Table of band gap and lattice parameter a for crystals of space group Cmmm

Calculated values of band gap and lattice parameter a for 8 crystals of space group Cmmm follow. Method: BLYP, program: Quantum ESPRESSO 7.5. Calculated band gaps at the BLYP level are usually lower than measured ones.

| crystal | band gap (eV) | a (Å) |
|---|---|---|
| SiGeO4 | 2.41 | 6.1930 |
| HfSiO4 | 1.92 | 6.4220 |
| SnSiO4 | 1.59 | 6.3785 |
| ZrSiO4 | 1.48 | 6.4562 |
| TiGeO4 | 1.17 | 6.5472 |
| Ta3AlC4 | 0.00 | 6.3205 |
| Ta3NbC4 | 0.00 | 6.4056 |
| TiTa3C4 | 0.00 | 6.3514 |

Sorting by band gap gives no recognizable pattern in lattice parameter a. The lattice parameter a ranges from 6.1930 Å for SiGeO4 to 6.5472 Å for TiGeO4.